Results for crystals that contain copper: mean nearest-neighbour distance and formation energy

For 9 crystals that contain copper, the mean nearest-neighbour distance and formation energy were calculated with LDA using CP2K. The results are tabulated below. The column for mean atomic mass came from the chemical formula alone, not from any calculation.

```
crystal     structure  mean nearest-neighbour distance (Å)  formation energy (eV/atom)  mean atomic mass (u)
GaCuO2       P6_3/mmc                                1.873                     −1.5359                  41.3
Y2ScCu3O6        C2/m                                1.898                     −2.6070                  42.5
Na4CuO3            Cc                                2.051                     −1.2322                  25.4
YGaCu2S4          I-4                                2.310                     −1.0189                  51.7
CuSbBr2F2        P4mm                                2.350                     −1.2701                  63.9
Al8Ni6CuAg       Cmmm                                2.463                     −0.5541                  46.2
NiCu2Hg        P4/mmm                                2.603                      0.0608                  96.6
CuTe        NiAs type                                2.677                      0.0124                  95.6
CuTe        rock salt                                2.694                      0.0283                  95.6
```

In most cases, a crystal with a larger mean nearest-neighbour distance also showed a higher formation energy. Against this tendency, the formation energy of Y2ScCu3O6 (−2.6070 eV/atom) was lower than that of GaCuO2 (−1.5359 eV/atom), even though Y2ScCu3O6 had the larger mean nearest-neighbour distance (1.898 Å against 1.873 Å). The mean formation energy was −1.7917 eV/atom among the 3 crystals that contain oxygen and −0.4569 eV/atom among the rest.